Density of states near the Fermi level, outward shift of the neighbours and defect formation energy computed for point defects in crystals that contain lanthanum

Below are the density of states near the Fermi level, outward shift of the neighbours and defect formation energy of 7 point defects in crystals that contain lanthanum. The calculations used PBEsol as implemented in GPAW 26.7.0.

<table>
<tr><th>crystal</th><th>crystal structure</th><th>defect</th><th>DOS within 0.4 eV of the Fermi level (states/eV per atom)</th><th>mean outward shift of neighbours (Å)</th><th>defect formation energy (eV)</th></tr>
<tr><td>LaYSi</td><td>I4/mmm</td><td>Y vacancy, cell of 29 atoms</td><td>0.990</td><td>-0.15</td><td>0.4</td></tr>
<tr><td>LaLu2Ga4In5</td><td>Pmm2</td><td>In vacancy (site 2 of 5), cell of 23 atoms</td><td>0.449</td><td>-0.10</td><td>1.0</td></tr>
<tr><td>La3Al11</td><td>Immm</td><td>Al vacancy (10-fold site), cell of 27 atoms</td><td>0.368</td><td>-0.06</td><td>1.1</td></tr>
<tr><td>La8Te</td><td>P-62m</td><td>La vacancy (12-fold site), cell of 26 atoms</td><td>1.427</td><td>-0.07</td><td>1.2</td></tr>
<tr><td>LaPbB12</td><td>P4/mmm</td><td>B vacancy (site 2 of 3), cell of 27 atoms</td><td>0.146</td><td>0.01</td><td>3.4</td></tr>
<tr><td>LaFe4P12</td><td>Im-3</td><td>Fe vacancy, cell of 33 atoms</td><td>0.221</td><td>0.01</td><td>4.1</td></tr>
<tr><td>La2CCl</td><td>R-3m</td><td>Cl vacancy, cell of 27 atoms</td><td>0.467</td><td>-0.01</td><td>4.3</td></tr>
</table>

Compared pair by pair, the crystal whose defect formation energy is higher usually has the larger outward shift of the neighbours too. The Cl vacancy in La2CCl and the B vacancy in LaPbB12 go against this tendency. The Cl vacancy in La2CCl has the higher defect formation energy (4.3 eV against 3.4 eV), yet its outward shift of the neighbours is smaller: -0.01 Å against 0.01 Å.

Each defect is neutral, and its energy is taken relative to the pure elements, with which atoms are exchanged.